For 8 point defects in crystals that contain nickel, I computed the substitution energy and change in volume per atom with the unnamed plane-wave code at the r2SCAN level, and the results are collected in the following table.

| crystal | crystal structure | defect | substitution energy (eV) | change in volume (%) |
|---|---|---|---|---|
| TiCoNiSi6 | P3m1 | Ge-doped, cell of 36 atoms | 0.659 | 0.6 |
| Ni3Pd2Pt3Si4 | Pm | Ga-doped, cell of 24 atoms | 0.373 | 0.7 |
| FeCoNi2B4 | Pm | Mn-doped, cell of 32 atoms | -0.161 | 0.2 |
| FeNiSb | R3m | Co-doped, cell of 24 atoms | 0.178 | -0.1 |
| Ni3Pt | Cu3Au type | Pd-doped, cell of 32 atoms | 0.283 | 1.2 |
| GeNi2O4 | spinel | Pb-doped, cell of 28 atoms | 3.025 | 4.5 |
| SrNi2Ge | P6_3/mmc | Ag-doped, cell of 32 atoms | 0.740 | 1.5 |
| NiSi | Pnma | Ga-doped, cell of 32 atoms | 0.188 | 0.7 |

The change in volume per atom is largest for Pb-doped GeNi2O4 and smallest for Co-doped FeNiSb, with values of 4.5 % and -0.1 %. As a tendency, the change in volume per atom and the substitution energy rise together: the crystals whose change in volume per atom is larger are mostly those whose substitution energy is higher. Compared with Ge-doped TiCoNiSi6, Pd-doped Ni3Pt has a larger change in volume per atom, 1.2 % against 0.6 %. Its substitution energy, however, is lower: 0.283 eV for Pd-doped Ni3Pt and 0.659 eV for Ge-doped TiCoNiSi6. I treat the defects as neutral and give their energies for exchange of atoms with the pure elements.